Calculation setup: PET-OMAD-S+D3(BJ), code UPET 0.3.1. The table gives density, volume per atom and maximum zone-centre phonon frequency without LO shift for 8 crystals that contain carbon.

| crystal | structure | density (g/cm³) | volume per atom (Å³) | max. phonon at Γ, no LO shift (cm⁻¹) |
|---|---|---|---|---|
| H4CSN2 | Pnma | 1.5 | 10.2 | 3366 |
| H3CF | P2_1/c | 1.3 | 9.0 | 3065 |
| Si7SnC8 | Pm | 4.0 | 10.8 | 920 |
| Si4SnC5 | R3m | 4.3 | 11.2 | 917 |
| Si5SnC6 | Cm | 4.2 | 11.0 | 895 |
| TiSiC2 | P6_3mc | 3.6 | 11.4 | 806 |
| ZrSiC2 | R3m | 4.6 | 12.9 | 776 |
| SnC | zinc blende | 7.0 | 15.6 | 569 |

Maximum zone-centre phonon frequency without LO shift and volume per atom run against each other here: a higher maximum zone-centre phonon frequency without LO shift mostly comes with a smaller volume per atom. The tendency breaks for H4CSN2 and H3CF. Although the maximum zone-centre phonon frequency without LO shift of H4CSN2 (3366 cm⁻¹) is higher than that of H3CF (3065 cm⁻¹), the volume per atom of H4CSN2 (10.2 Å³) is larger than that of H3CF (9.0 Å³). The largest volume per atom in the table belongs to SnC (15.6 Å³), the smallest to H3CF (9.0 Å³).